### Table of ionisation energy, minimum direct gap and electron affinity for films that contain aluminium

Listed here are 8 films that contain aluminium with their ionisation energy, minimum direct gap and electron affinity. I obtained every value from TASK calculations run in VASP. All structures used here had first been relaxed with HSE06.

```
crystal	crystal structure	film	ionisation energy (eV)	minimum direct gap (eV)	electron affinity (eV)
Sr3Al2O6(101)	I4/mmm	3.7 Å	4.753	4.7	0.3
InAlN2(100)	Pna2_1	8.6 Å	5.213	2.2	3.1
Al4Sb2AsP(010)	Cm	10.4 Å	5.442	1.5	4.1
AlCdAsSe(11-20)	R3m	8.2 Å	5.873	2.9	3.0
ZnAlAsSe(11-20)	R3m	8.0 Å	5.953	3.2	3.0
Al4GaAsP4(010)	Cm	7.8 Å	5.966	2.3	3.8
SrAlGaSe4(100)	P4/nbm	3.8 Å	6.124	3.7	2.5
NbAlO4(010)	P2_12_12	9.9 Å	6.721	3.4	3.3
```

On the whole, the minimum direct gap falls as the electron affinity rises, though not for every pair. The tendency does not hold for NbAlO4(010) and AlCdAsSe(11-20). Although NbAlO4(010) has the larger electron affinity, 3.3 eV compared with 3.0 eV, its minimum direct gap of 3.4 eV is larger than the 2.9 eV of AlCdAsSe(11-20). Among the 4 entries that contain arsenic, the minimum direct gap averages 2.5 eV. The remaining crystals average 3.5 eV.